Calculated distance to the site's neighbours and change in volume per atom of point defects in crystals that contain selenium

I calculated the distance to the site's neighbours and change in volume per atom of 7 point defects in crystals that contain selenium with SOGGA, running VASP 6.6.1, and set out the values in the table below.

| crystal | crystal structure | defect | mean distance to neighbours (Å) | change in volume (%) |
|---|---|---|---|---|
| PbSe | rock salt | 3.7% Na | 3.03 | −1.05 |
| In2CuAsSe2 | I-4m2 | Br-doped, cell of 30 atoms | 2.78 | 1.97 |
| InCuSe2 | I-42d | Ca-doped, cell of 32 atoms | 2.78 | 4.19 |
| Zn3Cd2Se4S | R3m | Mg-doped, cell of 40 atoms | 2.47 | −0.43 |
| MgCr5Se8 | F-43m | Mo-doped, cell of 28 atoms | 2.45 | 0.92 |
| Cu2ZnSnSe4 | I-4 | B-doped, cell of 32 atoms | 2.11 | −4.81 |
| Bi2SeO2 | I4/mmm | Ta-doped, cell of 25 atoms | 1.94 | 2.94 |

The distance to the site's neighbours ranges from 1.94 Å for Ta-doped Bi2SeO2 to 3.03 Å for PbSe with 3.7% Na. For these crystals, distance to the site's neighbours and change in volume per atom seem to vary independently of one another.